The table below lists the minimum direct gaps of 7 crystals that contain lead, as calculated with HSE06 in VASP. The crystal structures used here had previously been relaxed with r2SCAN. The mean atomic mass is included for reference. It is determined by the formula, not by the calculations.

```
crystal              minimum direct gap (eV)  mean atomic mass (u)
MgTi2PbO6 (Pmm2)                         4.4                    42
TlPbCl3 (Pnma)                           4.0                   104
PbZrO3 (Amm2)                            4.0                    69
HfSnPb2O6 (C2/m)                         3.5                    81
ZrTi2Pb3O9 (P4/mmm)                      2.8                    64
Cd2PbSe3 (P3m1)                          1.8                   111
Pb4Se3S (Pmmm)                           0.8                   137
```

The mean atomic mass tends to decrease as the minimum direct gap increases. Crystals whose minimum direct gap is larger mostly show a lower mean atomic mass. This does not hold for TlPbCl3 and ZrTi2Pb3O9. The minimum direct gap is 4.0 eV for TlPbCl3 and 2.8 eV for ZrTi2Pb3O9, whereas the mean atomic mass is 104 u for TlPbCl3 and 64 u for ZrTi2Pb3O9, so that the mean atomic mass of TlPbCl3 is higher. The 4 crystals that contain oxygen have a mean minimum direct gap of 3.7 eV, compared with 2.2 eV for the remaining crystals.